### Computed density of states near the Fermi level and defect formation energy across point defects in crystals that contain carbon

The table below lists the density of states near the Fermi level and defect formation energy of 17 point defects in crystals that contain carbon, calculated with PBEsol in VASP.

<table>
<tr><th>crystal</th><th>crystal structure</th><th>defect</th><th>DOS within 0.4 eV of the Fermi level (states/eV per atom)</th><th>defect formation energy (eV)</th></tr>
<tr><td>Nb2CN</td><td>Pmm2</td><td>C-on-N antisite, cell of 32 atoms</td><td>0.5</td><td>2.45</td></tr>
<tr><td>Ti2CN</td><td>Amm2</td><td>C vacancy (site 2 of 3), cell of 23 atoms</td><td>0.3</td><td>0.77</td></tr>
<tr><td>Hf2CN</td><td>R-3m</td><td>N vacancy, cell of 31 atoms</td><td>0.2</td><td>3.59</td></tr>
<tr><td>Zr2Hf2C3N</td><td>R-3m</td><td>Hf-on-Zr antisite, cell of 32 atoms</td><td>0.2</td><td>−0.16</td></tr>
<tr><td>TaSiC2</td><td>R3m</td><td>Ta-on-Si antisite, cell of 28 atoms</td><td>0.3</td><td>−0.08</td></tr>
<tr><td>HfTaCN</td><td>Cm</td><td>C vacancy (next to 1 Hf and 5 Ta), cell of 23 atoms</td><td>0.3</td><td>1.71</td></tr>
<tr><td>Si3Ge2C</td><td>P3m1</td><td>Si vacancy (next to 1 C), cell of 23 atoms</td><td>0.2</td><td>1.64</td></tr>
<tr><td>Si5C</td><td>Imm2</td><td>C-on-Si antisite (next to 2 C), cell of 30 atoms</td><td>0.1</td><td>2.62</td></tr>
<tr><td>Si3Ge2SnC2</td><td>R3m</td><td>O interstitial, cell of 33 atoms</td><td>0.1</td><td>−3.06</td></tr>
<tr><td>ZrHf2CN2</td><td>P3m1</td><td>Hf-on-Zr antisite, cell of 24 atoms</td><td>0.3</td><td>−0.09</td></tr>
<tr><td>Zr2CS</td><td>P6_3/mmc</td><td>C-on-S antisite, cell of 32 atoms</td><td>0.2</td><td>3.86</td></tr>
<tr><td>ScZr2CN2</td><td>P3m1</td><td>C vacancy, cell of 23 atoms</td><td>0.2</td><td>1.23</td></tr>
<tr><td>NbMoCN</td><td>P3m1</td><td>C vacancy, cell of 35 atoms</td><td>0.4</td><td>1.00</td></tr>
<tr><td>Hf2Ti3C2N3</td><td>R3m</td><td>Ti vacancy (site 3 of 3), cell of 39 atoms</td><td>0.3</td><td>6.37</td></tr>
<tr><td>Zr5Al2C3</td><td>R-3m</td><td>C vacancy (site 2 of 2), cell of 29 atoms</td><td>0.4</td><td>3.09</td></tr>
<tr><td>Ti8C5</td><td>R-3m</td><td>C vacancy (site 2 of 3), cell of 25 atoms</td><td>0.5</td><td>−0.27</td></tr>
<tr><td>Zr6CN5</td><td>P2/m</td><td>Zr vacancy (site 2 of 4), cell of 23 atoms</td><td>0.2</td><td>4.33</td></tr>
</table>

In this set, knowing the defect formation energy of a crystal says little about its density of states near the Fermi level. Of all entries, the Ti vacancy in Hf2Ti3C2N3 has the highest defect formation energy at 6.37 eV, while the O interstitial in Si3Ge2SnC2 has the lowest at −3.06 eV.

All defects are taken as neutral. Their energies refer to atoms exchanged with the pure elements.